Here we gather the calculated shear modulus and mean nearest-neighbour distance of 18 crystals that contain germanium. Every value was obtained with PET-MAD-S 1.6 using UPET. These calculations cannot tell us whether each of the crystals can be made, and some of them have so far existed only on paper.

| crystal | structure | shear modulus (GPa) | mean nearest-neighbour distance (Å) |
|---|---|---|---|
| WMoSi3Ge | Cm | 164.7 | 2.590 |
| Si8GeSnC10 | P1 | 164.4 | 1.899 |
| TaWSi2Ge2 | C2/m | 140.9 | 2.684 |
| VMoGe4 | Cmmm | 134.7 | 2.656 |
| Si5Ge2C3 | I-4m2 | 83.9 | 2.015 |
| TiWGe2 | Pmm2 | 62.1 | 2.657 |
| Si14GeSn | Amm2 | 50.6 | 2.369 |
| Mg8SiGe3 | Pm-3m | 46.8 | 2.748 |
| SiGe5 | P2_1 | 45.3 | 2.453 |
| ZrGeSn3C3 | R3m | 40.3 | 2.264 |
| Ge3TeS2 | P-3m1 | 38.1 | 2.779 |
| Si3Ge4Sn | P-43m | 37.9 | 2.449 |
| Ge3SnTe4 | Pm-3m | 30.7 | 3.042 |
| Ge3Sn5C2 | Cm | 29.9 | 2.316 |
| WGe4PbO8 | P2/m | 23.1 | 1.845 |
| Pd2Pt4Ge3 | Amm2 | 19.5 | 2.503 |
| Li4Ge2Se5S | P1 | 14.1 | 2.382 |
| CsNaGeH6 | F-43m | 4.1 | 1.927 |

- WMoSi3Ge stands out with a shear modulus of 164.7 GPa, the highest in the table, while the shear modulus of CsNaGeH6, at 4.1 GPa, is the lowest.
- The shear modulus does not appear to follow the mean nearest-neighbour distance in any clear way for these crystals.
- Although Si8GeSnC10 and CsNaGeH6 hardly differ in mean nearest-neighbour distance (1.899 Å and 1.927 Å), they are clearly apart in shear modulus, the values being 164.4 GPa for Si8GeSnC10 and 4.1 GPa for CsNaGeH6.